The table below lists the band gap and ionisation energy of 7 films with (100) faces, all calculated with TM in VASP 6.6.1. The crystal structures were relaxed beforehand with HSE06, not with the method used for these values.

| crystal | crystal structure | film | band gap (eV) | ionisation energy (eV) |
|---|---|---|---|---|
| CdSn4Se5(100) | I4/m | 9.3 Å | 0.63 | 4.379 |
| Sn2Te5(100) | C2/m | 11.7 Å | 0.93 | 4.685 |
| Mg2ZnCdSe4(100) | I-42m | 14.8 Å | 0.86 | 6.062 |
| Mg2ZnSe2S(100) | Cmc2_1 | 18.5 Å | 2.77 | 6.070 |
| SrAlGaS4(100) | P4/nbm | 11.0 Å | 3.04 | 6.447 |
| ScZrTaO6(100) | P4_2nm | 4.8 Å | 3.99 | 7.680 |
| MgF2(100) | rutile | 13.9 Å | 6.45 | 9.550 |

On the whole, the ionisation energy goes up as the band gap goes up. Expect some exceptions. An exception to watch for is Sn2Te5(100). Its band gap of 0.93 eV is above the 0.86 eV of Mg2ZnCdSe4(100), and still its ionisation energy (4.685 eV) is lower than that of Mg2ZnCdSe4(100) (6.062 eV).

Averaged over the 3 crystals that contain selenium, the band gap is 1.42 eV, compared with 3.60 eV for the remaining ones. The band gap ranges from 0.63 eV for CdSn4Se5(100) up to 6.45 eV for MgF2(100).